We ran PBEsol calculations in VASP 6.6.1 for 13 crystals that contain zinc. The table shows the resulting effective hole mass and band gap.

```
crystal            hole mass (mₑ)  band gap (eV)
Zn5TeSe4 (I-4m2)             0.22            1.0
MgZn4CdO6 (P3)               0.48            0.8
Zn6Al3GaO12 (Cm)             1.18            1.5
ZnCd6HgSe8 (P1)              0.12            0.4
Zn2BeHgTe4 (C2)              0.19            0.9
MgZnCd2TeS3 (P1)             0.32            1.3
ZnCl2 (Pna2_1)               1.35            4.0
TiZnN2 (I-42d)               0.93            1.6
ZnCdCl4 (I-4)                1.17            3.5
Zn2Be3Cd2S7 (R3m)            0.71            1.7
TiZn2SiO6 (R3)               2.24            2.6
Zn3HgSe4 (Cm)                0.14            0.5
ZnAl3GaCdO8 (R3m)            0.99            2.8
```

In effective hole mass, ZnCd6HgSe8 sits at the bottom with 0.12 mₑ. TiZn2SiO6 sits at the top with 2.24 mₑ. Crystals with a larger band gap mostly have a larger effective hole mass as well. Zn5TeSe4 and MgZn4CdO6 break the trend. With 1.0 eV, the band gap of Zn5TeSe4 is larger than the 0.8 eV of MgZn4CdO6. The effective hole mass of Zn5TeSe4 is smaller, though: 0.22 mₑ against 0.48 mₑ. A further case is ZnCdCl4 against TiZn2SiO6. With 3.5 eV, ZnCdCl4's band gap is larger than the 2.6 eV of TiZn2SiO6. Even so, ZnCdCl4's effective hole mass of 1.17 mₑ is smaller than the 2.24 mₑ of TiZn2SiO6. Of the crystals, 3 contain mercury. Their mean effective hole mass is 0.15 mₑ, against 0.96 mₑ for the others.